Distance to the site's neighbours and change in volume per atom across molybdenum-doped crystals

For 12 molybdenum-doped crystals, we calculated the distance to the site's neighbours and change in volume per atom. The calculations used PET-OMAD-S and were carried out in UPET.

| crystal | crystal structure | defect | mean distance to neighbours (Å) | change in volume (%) |
|---|---|---|---|---|
| Ti2CN | R-3m | Mo-doped, cell of 28 atoms | 2.15 | 0.303 |
| Al12W | Im-3 | Mo-doped, cell of 52 atoms | 2.71 | -0.037 |
| W | bcc | Mo-doped, cell of 32 atoms | 2.73 | -0.070 |
| Rh3W | P6_3/mmc | Mo-doped, cell of 24 atoms | 2.70 | -0.111 |
| Ti | hcp | Mo-doped, +1.6% biaxial strain in the (0001) plane, cell of 36 atoms | 2.87 | -0.148 |
| Ta | bcc | Mo-doped, cell of 32 atoms | 2.76 | -0.480 |
| TaNbP2 | P-6m2 | Mo-doped, cell of 36 atoms | 2.49 | -0.488 |
| TaNbC2 | R-3m | Mo-doped, cell of 28 atoms | 2.23 | -0.493 |
| HfTaV4 | F-43m | Mo-doped, cell of 24 atoms | 2.97 | -0.787 |
| Zr3HfCN3 | Pmmm | Mo-doped, cell of 32 atoms | 2.29 | -0.889 |
| ScNbSi4 | I4/mmm | Mo-doped, cell of 24 atoms | 2.63 | -0.927 |
| ZrRuAs | P-62m | Mo-doped, cell of 27 atoms | 3.00 | -1.175 |

The distance to the site's neighbours and the change in volume per atom do not follow each other in any obvious way. The distance to the site's neighbours is largest for Mo-doped ZrRuAs (3.00 Å) and smallest for Mo-doped Ti2CN (2.15 Å).